## Density and volume per atom computed for crystals of space group Aem2

We calculated the density and volume per atom of 12 crystals of space group Aem2 with r2SCAN, using VASP 6.6.1, and the results are collected in the following table. The values of the mean atomic mass derive from the formula of each crystal, not from the calculations.

```
crystal       density (g/cm³)  mean atomic mass (u)  volume per atom (Å³)
AlGaInBiSb4               5.5                   113                 34.17
ZnCuAgSnTe4               5.9                   108                 30.41
ZnCd2HgSe2S2              5.8                    89                 25.65
GaSn                      6.2                    94                 25.43
ZnIn2S4                   4.2                    60                 24.15
GaHg                      9.8                   135                 22.99
La2TeSO2                  6.0                    78                 21.51
MgSnSeC                   4.6                    58                 20.91
Cu2ZnSnS4                 4.5                    55                 20.05
ZnCu2GeS4                 4.4                    49                 18.55
GaCd2AgO4                 6.4                    58                 15.02
InH3NF3                   3.6                    24                 10.85
```

Crystals with a higher mean atomic mass tend to have a larger volume per atom as well. Not all crystals follow this pattern. The mean atomic mass is higher for GaHg (135 u) than for ZnCd2HgSe2S2 (89 u), whereas the volume per atom of GaHg (22.99 Å³) is smaller than that of ZnCd2HgSe2S2 (25.65 Å³).